I ran revPBE calculations in VASP 6.6.1 for 7 crystals that contain arsenic, and the table gives the resulting effective hole masses. Structural relaxation was carried out separately, with PBEsol, prior to these calculations. For clarity, the mean atomic mass is derived from the formula and is not a calculated result.

```
crystal    structure  hole mass (mₑ)  mean atomic mass (u)
AlGaInAs3         Pm           0.099                 72.72
AlGaInAs3         Pc           0.108                 72.72
Ga7As3P4          R3           0.172                 59.77
Al2AsP           R3m           0.291                 39.96
Al2AsP         F-43m           0.294                 39.96
Al2AsP            Pm           0.302                 39.96
Al2AsP          Ima2           0.309                 39.96
```

The largest effective hole mass in the table belongs to Al2AsP (Ima2) (0.309 mₑ), and the smallest to AlGaInAs3 (Pm) (0.099 mₑ). On the whole, the effective hole mass runs against the mean atomic mass: where the mean atomic mass is higher, the effective hole mass is usually smaller. Averaged over the 3 crystals that contain gallium, the effective hole mass is 0.126 mₑ. For the rest of the table the mean is 0.299 mₑ.